Computed lattice parameter a and density of states near the Fermi level in crystals with the hcp structure

Below are 7 crystals with the hcp structure. Their lattice parameter a and density of states near the Fermi level come from HSE06 calculations run in VASP 6.6.1.

```
crystal   a (Å)  DOS within 0.2 eV of the Fermi level (states/eV per atom)
Rh       2.6948                                                       1.11
Ta       2.8841                                                       0.99
Nb       2.8440                                                       1.04
Cu       2.5739                                                       0.25
Ru       2.6875                                                       0.58
Ti       2.9198                                                       0.51
Li       3.0651                                                       0.41
```

The lattice parameters a do not follow the densities of states near the Fermi level in any clear way in these data. The lattice parameter a ranges from 2.5739 Å for Cu up to 3.0651 Å for Li.